### Table: effective electron mass and band gap for crystals that contain barium

We ran vdW-DF-cx calculations in SIESTA on 8 crystals that contain barium and collected their effective electron mass and band gap in the table below. The crystal structures were relaxed beforehand with PBE, not with the method used for these values. The mean atomic mass is not a calculated result. It follows directly from the formula.

\begin{tabular}{lrrrr}
\hline
crystal & structure & electron mass (mₑ) & band gap (eV) & mean atomic mass (u) \\
\hline
Ba2SrHf3O9 & Cmmm & 0.46 & 3.52 & 69 \\
BaCaHf2O6 & P4/mmm & 0.48 & 3.52 & 63 \\
Ba2SrZr3O9 & Amm2 & 0.51 & 3.10 & 52 \\
Ba2SrZr3O9 & P4/mmm & 0.49 & 3.06 & 52 \\
Ba3Nb2ZnO9 & P-3m1 & 0.88 & 2.80 & 54 \\
Ba2ZrTiO6 & Pmm2 & 0.69 & 2.30 & 51 \\
Ba2SrTi3O9 & Amm2 & 0.76 & 2.20 & 43 \\
Ba2SrTi3O9 & P4mm & 0.62 & 1.78 & 43 \\
\hline
\end{tabular}

The band gap and the mean atomic mass mostly rise together here, with a few crystals out of step. An exception to watch for is Ba2SrZr3O9 (Amm2). Its band gap of 3.10 eV is above the 2.80 eV of Ba3Nb2ZnO9, and still its mean atomic mass (52 u) is lower than that of Ba3Nb2ZnO9 (54 u). For the 3 entries that contain titanium, the mean band gap comes to 2.09 eV. For all other entries it is 3.20 eV.